Band gaps of crystals of space group P6_3/mmc

We calculated the band gaps of 11 crystals of space group P6_3/mmc with LDA, using ABINIT 10.8.3. The results are collected in the table. Before these calculations, all structures had already been relaxed with PBE. We did not compute the mean atomic mass. It was obtained from the chemical formula.

| crystal | mean atomic mass (u) | band gap (eV) |
|---|---|---|
| AlN | 20.49 | 3.3 |
| LiBeAs | 30.29 | 1.3 |
| RbMgCl3 | 43.22 | 4.5 |
| LiBeSb | 45.90 | 1.0 |
| GaAgO2 | 52.40 | 0.5 |
| CsMgCl3 | 52.71 | 4.7 |
| YAgO2 | 57.19 | 2.4 |
| LiBeBi | 74.98 | 0.8 |
| AgBiO2 | 87.21 | 0.7 |
| Pt2Si3 | 94.88 | 0.0 |
| TaC | 96.48 | 0.0 |

Along LiBeAs 1.3 eV, LiBeSb 1.0 eV, LiBeBi 0.8 eV, with one element stepping down its group, each step lowered the band gap. As a tendency, a higher mean atomic mass went with a smaller band gap in this table. Comparing CsMgCl3 with LiBeAs gave an exception. CsMgCl3 had a higher mean atomic mass, 52.71 u against 30.29 u, and still a band gap that was larger, 4.7 eV against 1.3 eV.